Crystals of space group P6/mmm that contain sulfur: volume per atom and density

Volume per atom and density were calculated for 14 crystals of space group P6/mmm that contain sulfur with PBE in VASP 6.6.1 and are collected below. Mean atomic mass: taken from the formula, not computed.

| crystal | volume per atom (Å³) | density (g/cm³) | mean atomic mass (u) |
|---|---|---|---|
| Hf2SnS3 | 23.4 | 6.8 | 95 |
| Mg3S2 | 38.6 | 1.2 | 27 |
| Cs3Pb2S3 | 66.6 | 2.8 | 114 |
| NbInS4 | 18.1 | 5.1 | 56 |
| BaSr2S3 | 52.8 | 2.1 | 68 |
| Co2S | 12.9 | 6.4 | 50 |
| Pt2SeS | 22.6 | 9.2 | 125 |
| BiS | 27.6 | 7.3 | 121 |
| Be3Pd2S | 13.1 | 5.8 | 45 |
| WS2 | 16.2 | 8.5 | 83 |
| Cd2S | 23.7 | 6.0 | 86 |
| MgCdS4 | 24.3 | 3.0 | 44 |
| ZnCd2Se2S | 35.7 | 3.7 | 80 |
| NaS6 | 27.1 | 1.9 | 31 |

Of all entries, Pt2SeS has the highest density and Mg3S2 the lowest (9.2 g/cm³ and 1.2 g/cm³). Crystals with a higher density mostly have a higher mean atomic mass as well.

Co2S and Cs3Pb2S3 go against the trend. Density: 6.4 g/cm³ and 2.8 g/cm³. Mean atomic mass: 50 u and 114 u, so the mean atomic mass of Co2S is lower. For Cs3Pb2S3 the mean atomic mass is higher than for Co2S, yet Cs3Pb2S3 has the lower density. Its atoms occupy 66.6 Å³ each, those of Co2S 12.9 Å³. Be3Pd2S and BaSr2S3 also go against the trend: Be3Pd2S has the higher density (5.8 g/cm³ vs. 2.1 g/cm³), but its mean atomic mass is lower (45 u vs. 68 u). Although the atoms of BaSr2S3 are heavier than those of Be3Pd2S, BaSr2S3 is less dense, because each atom takes up more room (52.8 Å³ against 13.1 Å³).